## On the work function and density of states near the Fermi level of films with (10-10) faces

We calculated the work function and density of states near the Fermi level of 13 films with (10-10) faces with PBE in GPAW. The table reports the results. The calculations start from structures relaxed with another method, PBEsol.

```
crystal,crystal structure,film,work function (eV),DOS within 0.2 eV of the Fermi level (states/eV per atom)
Y(10-10),hcp,15.6 Å,3.29,1.91
TaCu(10-10),R-3m,6.4 Å,4.57,0.95
SrMg2(10-10),P6_3/mmc,11.1 Å,2.77,0.90
VP(10-10),NiAs type,8.0 Å,4.75,0.88
CoCu(10-10),P-3m1,6.5 Å,4.05,0.77
Ti2NCl(10-10),P-3m1,7.9 Å,4.58,0.58
InBi(10-10),NiAs type,14.4 Å,4.21,0.56
ZrN(10-10),–,"11 Å, N at the surface",3.95,0.41
MoC(10-10),NiAs type,7.5 Å,4.55,0.40
Al2CuIr(10-10),P6_3mc,10.8 Å,4.17,0.34
Al3Cu(10-10),P-3m1,9.7 Å,4.04,0.32
AlCu(10-10),R-3m,6.4 Å,4.23,0.31
Al3Pt2(10-10),–,"11 Å, Al at the surface",4.70,0.29
```

Sorting the crystals by density of states near the Fermi level leaves their work functions without a recognizable pattern.